# Computed defect formation energy and density of states near the Fermi level of point defects in crystals that contain hafnium

For 11 point defects in crystals that contain hafnium, the table gives the defect formation energy and density of states near the Fermi level that GPAW yields at the r2SCAN level.

| crystal | crystal structure | defect | defect formation energy (eV) | DOS within 0.4 eV of the Fermi level (states/eV per atom) |
|---|---|---|---|---|
| HfC | rock salt | C vacancy, cell of 31 atoms | -0.61 | 0.165 |
| Hf4CN3 | R-3m | Hf vacancy (next to 3 C and 3 N), cell of 31 atoms | 4.47 | 0.227 |
| HfTiTa2Si8 | Pm | Ta vacancy (site 1 of 2), cell of 23 atoms | 1.21 | 0.235 |
| HfTa2Si6 | C222 | Ta-on-Hf antisite, cell of 36 atoms | 0.12 | 0.247 |
| Hf2AsP | P6_3/mmc | As-on-P antisite, cell of 32 atoms | 0.81 | 0.248 |
| HfSi | Pnma | Si interstitial, cell of 33 atoms | 4.89 | 0.314 |
| Hf2GaSb3 | P-4m2 | Sb-on-Hf antisite, cell of 24 atoms | 3.59 | 0.378 |
| HfAlNi | P-62m | Hf vacancy, cell of 26 atoms | 3.52 | 0.503 |
| HfAl | P4/mmm | H interstitial, cell of 33 atoms | 0.02 | 0.607 |
| Hf5Ga3 | P6_3/mcm | Hf vacancy (8-fold site), cell of 31 atoms | 1.82 | 0.668 |
| Hf2Pd | I4/mmm | Pd-on-Hf antisite, cell of 27 atoms | 1.99 | 0.702 |

The density of states near the Fermi level does not follow the defect formation energy in any clear way here. The table places the Si interstitial in HfSi at the top in defect formation energy, with 4.89 eV, and the C vacancy in HfC at the bottom, with -0.61 eV.

The defects are neutral, and their energies refer to atoms exchanged with the pure elements.